The Debye temperature, elastic constant C33 and elastic constant C11 of crystals of space group P3m1 that contain phosphorus

For 10 crystals of space group P3m1 that contain phosphorus, the Debye temperature, elastic constant C33 and elastic constant C11 were calculated with PET-MAD-S 1.6 using UPET, and the results are collected in the following table.

```
crystal	elastic Debye temperature (K)	C33 (GPa)	C11 (GPa)
In8Sb3As2P3	230.03	106.07	86.31
Mg2PCl	371.12	109.45	98.01
GaIn5P6	302.91	140.41	111.94
AlGa2SbP2	355.89	141.73	122.38
AlGa2AsP2	403.60	152.88	142.37
AlInP2	368.06	152.95	124.36
Al5In3P8	403.01	160.21	131.65
InBSbP	333.23	195.60	140.64
AlBSbP	454.41	217.46	171.15
GaBSbP	424.94	225.81	181.95
```

The elastic constant C11 spans from 86.31 GPa for In8Sb3As2P3 up to 181.95 GPa for GaBSbP. A tendency can be seen for the elastic constant C11 to be higher in crystals whose elastic constant C33 is higher. For Al5In3P8 and AlGa2AsP2 the tendency does not hold. With 160.21 GPa, the elastic constant C33 of Al5In3P8 is higher than the 152.88 GPa of AlGa2AsP2, yet its elastic constant C11, 131.65 GPa, is lower than 142.37 GPa. A mean elastic constant C11 of 164.58 GPa is found for the 3 crystals that contain boron, compared with 116.72 GPa for the others. The elastic constant C11 shows no steady trend through AlBSbP 171.15 GPa, GaBSbP 181.95 GPa, InBSbP 140.64 GPa, where a single element descends its group.